**Results for crystals that contain nickel: transverse speed of sound and Poisson's ratio**

The table lists the transverse speed of sound and Poisson's ratio of 13 crystals that contain nickel, which we calculate with PBEsol in VASP.

| crystal | transverse speed of sound (km/s) | Poisson's ratio |
|---|---|---|
| Ni8WMo (P4/m) | 3.052 | 0.324 |
| NiSe (zinc blende) | 1.327 | 0.447 |
| Ti3Ni2Mo (P4/mmm) | 2.628 | 0.369 |
| Al3CoNiRu (P4mm) | 4.036 | 0.257 |
| MgNi2O3 (P-3m1) | 4.033 | 0.294 |
| ScInNi2 (Heusler) | 2.743 | 0.311 |
| Ni2RuSi6 (P-3m1) | 3.193 | 0.352 |
| MnNi3 (Cu3Au type) | 3.453 | 0.277 |
| NiO (P4_2/mmc) | 2.958 | 0.377 |
| GaNi3 (Cu3Au type) | 3.028 | 0.318 |
| Nb2Al3Ni (P6_3/mmc) | 4.286 | 0.224 |
| Al2NiCu (R3m) | 3.117 | 0.310 |
| ZrTiNi2Ge2 (P-4m2) | 3.493 | 0.263 |

NiSe has the highest Poisson's ratio in the table, 0.447, and Nb2Al3Ni has the lowest Poisson's ratio, 0.224. The transverse speed of sound tends to fall as the Poisson's ratio rises: where the Poisson's ratio is higher, the transverse speed of sound is mostly lower. Ni2RuSi6 and ScInNi2 go against this tendency: Ni2RuSi6 has the higher Poisson's ratio (0.352 against 0.311), yet its transverse speed of sound is higher, 3.193 km/s against 2.743 km/s.